### Calculated density and volume per atom for crystals that contain vanadium

Values of density and volume per atom for 14 crystals that contain vanadium. They were calculated in SIESTA with LDA+U.

| crystal | structure | density (g/cm³) | volume per atom (Å³) |
|---|---|---|---|
| ScVO4 | I4_1/a | 4.415 | 10.024 |
| MgTaVO6 | Cm | 5.755 | 11.291 |
| YVO4 | I4_1/a | 4.967 | 11.357 |
| LiV4BiO12 | P-1 | 4.960 | 11.376 |
| MgVSbO6 | Cm | 4.721 | 11.450 |
| MgVF5 | C2/c | 3.379 | 11.951 |
| MgV2ZnF10 | C2 | 3.772 | 11.999 |
| VZnF5 | C2/c | 4.167 | 12.029 |
| V2Mn2O7 | C2/m | 4.007 | 12.198 |
| BiVO4 | I4_1/a | 7.155 | 12.529 |
| Ta3VN4O4 | Cm | 7.849 | 12.585 |
| BiVO4 | I4_1/amd | 6.303 | 14.222 |
| VCrCl2O2 | Pmm2 | 3.656 | 15.581 |
| TaVO5 | I4mm | 4.470 | 16.553 |

Density ranges from 3.379 g/cm³ for MgVF5 to 7.849 g/cm³ for Ta3VN4O4. There is no clear link between density and volume per atom here. Mean atomic mass over volume per atom gives the density. The factor 1.6605 converts u/Å³ to g/cm³. ScVO4 and TaVO5 have nearly the same density, 4.415 g/cm³ and 4.470 g/cm³. Their volume per atom differs clearly: 10.024 Å³ for ScVO4, 16.553 Å³ for TaVO5. Whether each crystal can be made is not shown by calculations like these. Some may exist only on paper.